The table below lists the density, maximum zone-centre phonon frequency without LO shift and lattice parameter a of 15 crystals with the Heusler structure. All values were calculated with PET-MAD-S 1.6 in UPET.

```json
[
  {"crystal": "Li2AlTl", "density (g/cm³)": 5.760, "max. phonon at Γ, no LO shift (cm⁻¹)": 337, "a (Å)": 6.56},
  {"crystal": "Ca2AuP", "density (g/cm³)": 5.676, "max. phonon at Γ, no LO shift (cm⁻¹)": 193, "a (Å)": 7.12},
  {"crystal": "Li2CdGe", "density (g/cm³)": 5.062, "max. phonon at Γ, no LO shift (cm⁻¹)": 335, "a (Å)": 6.39},
  {"crystal": "Li2MgCd", "density (g/cm³)": 3.435, "max. phonon at Γ, no LO shift (cm⁻¹)": 349, "a (Å)": 6.63},
  {"crystal": "Li2MgIn", "density (g/cm³)": 3.430, "max. phonon at Γ, no LO shift (cm⁻¹)": 341, "a (Å)": 6.67},
  {"crystal": "Li2MgHg", "density (g/cm³)": 5.646, "max. phonon at Γ, no LO shift (cm⁻¹)": 354, "a (Å)": 6.55},
  {"crystal": "InRu2W", "density (g/cm³)": 13.376, "max. phonon at Γ, no LO shift (cm⁻¹)": 203, "a (Å)": 6.29},
  {"crystal": "ScAuPb2", "density (g/cm³)": 11.237, "max. phonon at Γ, no LO shift (cm⁻¹)": 105, "a (Å)": 7.29},
  {"crystal": "PaInRu2", "density (g/cm³)": 12.600, "max. phonon at Γ, no LO shift (cm⁻¹)": 164, "a (Å)": 6.61},
  {"crystal": "CuAu2Bi", "density (g/cm³)": 14.092, "max. phonon at Γ, no LO shift (cm⁻¹)": 74, "a (Å)": 6.80},
  {"crystal": "Lu2TlAg", "density (g/cm³)": 11.678, "max. phonon at Γ, no LO shift (cm⁻¹)": 105, "a (Å)": 7.22},
  {"crystal": "TaNbMo2", "density (g/cm³)": 11.505, "max. phonon at Γ, no LO shift (cm⁻¹)": 204, "a (Å)": 6.45},
  {"crystal": "MgZn2Ag", "density (g/cm³)": 6.853, "max. phonon at Γ, no LO shift (cm⁻¹)": 250, "a (Å)": 6.34},
  {"crystal": "Mg2AgSb", "density (g/cm³)": 5.501, "max. phonon at Γ, no LO shift (cm⁻¹)": 195, "a (Å)": 6.95},
  {"crystal": "ScGa2Au", "density (g/cm³)": 9.192, "max. phonon at Γ, no LO shift (cm⁻¹)": 212, "a (Å)": 6.51}
]
```

Looking down the table, one sees that the density mostly runs opposite to the maximum zone-centre phonon frequency without LO shift: crystals with a higher maximum zone-centre phonon frequency without LO shift usually have a lower density. The trend does not hold for InRu2W and ScAuPb2. Although InRu2W has the higher maximum zone-centre phonon frequency without LO shift of the two (203 cm⁻¹ against 105 cm⁻¹), its density is higher than that of ScAuPb2 (13.376 g/cm³ against 11.237 g/cm³).